## Results for crystals of space group Cm that contain phosphorus: formation energy and mean nearest-neighbour distance

Below you will find formation energy and mean nearest-neighbour distance of 10 crystals of space group Cm that contain phosphorus. The numbers come from PBEsol calculations run in GPAW.

```
crystal      formation energy (eV/atom)  mean nearest-neighbour distance (Å)
NaPTeH2O3                        -1.352                                 1.53
KPTeH2O3                         -1.407                                 1.57
RbPTeH2O3                        -1.407                                 1.58
Al5InP6                          -0.516                                 2.38
Cd4Ge4As3P5                       0.035                                 2.39
TaNbP4                           -0.794                                 2.45
AuHgPbP2                         -0.032                                 2.50
TaNb5As3P3                       -0.911                                 2.54
Bi2Sb2P3Br3                      -0.022                                 2.60
Bi2Sb2P3I3                        0.063                                 2.71
```

The mean nearest-neighbour distance is largest for Bi2Sb2P3I3, at 2.71 Å, and smallest for NaPTeH2O3, at 1.53 Å. In most cases a larger mean nearest-neighbour distance goes along with a higher formation energy. TaNb5As3P3 goes against this: its mean nearest-neighbour distance is larger than that of Cd4Ge4As3P5 (2.54 Å against 2.39 Å), yet its formation energy is lower (-0.911 eV/atom against 0.035 eV/atom).